# Crystals of space group Pmn2_1 that contain sulfur: effective hole mass, lattice parameter a and density

Listed are 6 crystals of space group Pmn2_1 that contain sulfur with their effective hole mass, lattice parameter a and density, as calculated with PBE+D3(BJ) in GPAW. Mean atomic masses are taken from the formulas, not from the calculations.

| crystal | hole mass (mₑ) | mean atomic mass (u) | a (Å) | density (g/cm³) |
|---|---|---|---|---|
| AlGaS3 | 1.2 | 38.58 | 3.68 | 2.881 |
| BiSbS2Br2 | 0.9 | 92.44 | 3.98 | 5.810 |
| WMoSe3S | 0.8 | 91.46 | 3.24 | 7.926 |
| W2SeS3 | 0.7 | 90.47 | 3.18 | 8.343 |
| WMoTe2SeS | 1.1 | 107.67 | 3.35 | 8.385 |
| W2Se3S | 0.8 | 106.11 | 3.25 | 9.172 |

Of the crystals listed, AlGaS3 has the largest effective hole mass (1.2 mₑ) and W2SeS3 the smallest effective hole mass (0.7 mₑ). In most cases, the lattice parameter a increases as the effective hole mass does. An exception: the effective hole mass of AlGaS3 is larger than that of BiSbS2Br2 (1.2 mₑ against 0.9 mₑ), whereas its lattice parameter a is smaller (3.68 Å against 3.98 Å).